Calculated change in volume per atom, distance to the site's neighbours and gap between filled and empty levels of indium-doped crystals

We calculated the change in volume per atom, distance to the site's neighbours and gap between filled and empty levels of 10 indium-doped crystals with r2SCAN+rVV10, using the unnamed code, and the results are listed below.

| crystal | crystal structure | defect | change in volume (%) | mean distance to neighbours (Å) | gap between filled and empty levels (eV) |
|---|---|---|---|---|---|
| Sc4C3 | I-43d | In-doped, cell of 28 atoms | 0.555 | 2.280 | 0.591 |
| GeSnSeS | Pm | In-doped, cell of 32 atoms | 0.273 | 2.683 | 0.000 |
| PdS | P4_2/m | In-doped, cell of 32 atoms | 2.218 | 2.568 | 0.000 |
| Si2GeSn | Pm | In-doped, +1.5% biaxial strain in the (010) plane, cell of 32 atoms | −0.244 | 2.586 | 0.000 |
| GeSb2Te4 | R3m | In-doped, cell of 28 atoms | −0.886 | 3.036 | 0.278 |
| BiFeO3 | R3c | In-doped, cell of 40 atoms | 2.248 | 2.142 | 1.815 |
| Ga2S3 | P6_1 | In-doped, cell of 30 atoms | 1.925 | 2.465 | 2.179 |
| Ga2SnI6 | R3 | In-doped, cell of 36 atoms | −0.482 | 3.184 | 0.332 |
| HgSe | zinc blende | In-doped, cell of 32 atoms | 0.875 | 2.622 | 0.000 |
| Zn3CdO4 | Cm | In-doped, cell of 32 atoms | 2.200 | 2.082 | 0.000 |

Knowing the distance to the site's neighbours of one of these crystals tells you little about its gap between filled and empty levels.